## Crystals that contain titanium: minimum direct gap and effective hole mass

Here are 9 crystals that contain titanium with their minimum direct gap and effective hole mass. The values were calculated with LDA+U, using SIESTA. For the crystal structures, a relaxation with another method, r2SCAN, was done first.

```
crystal                    minimum direct gap (eV)  hole mass (mₑ)
BaTiO3 (I4/m)                                 2.66           2.130
TiO2 (I4_1/amd)                               2.71           1.452
TiSi2GeO8 (P-1)                               1.93           1.427
TiGe3O8 (C2/m)                                2.13           1.413
Sr3HfTiO7 (I4mm)                              2.44           1.367
Ba2TiPbO6 (P4/mmm)                            1.07           1.203
MgTi2O5 (Cmcm)                                3.39           1.047
ZrTiPb2O6 (Amm2)                              2.82           0.539
PbTiO3 (cubic perovskite)                     1.91           0.429
```

I could not find any clear connection between the minimum direct gap and the effective hole mass in these crystals. The 3 crystals that contain lead have a mean effective hole mass of 0.724 mₑ, the others one of 1.473 mₑ. The effective hole mass ranges from 0.429 mₑ for PbTiO3 up to 2.130 mₑ for BaTiO3.